The table below lists mean nearest-neighbour distance and minimum direct gap for 9 films with (100) faces that contain sulfur. All values were calculated with r2SCAN in VASP.

| crystal | crystal structure | film | mean nearest-neighbour distance (Å) | minimum direct gap (eV) |
|---|---|---|---|---|
| SnPbTeS(100) | Pmmn | 8.7 Å | 2.738 | 0.70 |
| K2S3(100) | Cmc2_1 | 14.3 Å | 2.506 | 1.67 |
| RbKS3(100) | Cmc2_1 | 14.7 Å | 2.525 | 1.68 |
| ZrHfS4(100) | I-4m2 | 10.1 Å | 2.433 | 1.76 |
| ZnCd2SeS2(100) | I-4m2 | 8.1 Å | 2.425 | 1.95 |
| Ag3PS4(100) | Pmn2_1 | 15.1 Å | 2.219 | 2.01 |
| ThSO(100) | P4/nmm | 7.9 Å | 2.484 | 2.60 |
| Zn5SeS4(100) | Imm2 | 3.8 Å | 2.259 | 3.27 |
| CaSO4(100) | Cmcm | 7.0 Å | 1.619 | 6.55 |

SnPbTeS(100) has the largest mean nearest-neighbour distance in the table, at 2.738 Å. CaSO4(100) has the smallest, at 1.619 Å. Minimum direct gap and mean nearest-neighbour distance mostly move in opposite directions. Where the minimum direct gap is larger, the mean nearest-neighbour distance is usually smaller. ThSO(100) is one case that doesn't fit. Its minimum direct gap of 2.60 eV is larger than the 1.95 eV of ZnCd2SeS2(100). Its mean nearest-neighbour distance of 2.484 Å is larger than the 2.425 Å of ZnCd2SeS2(100).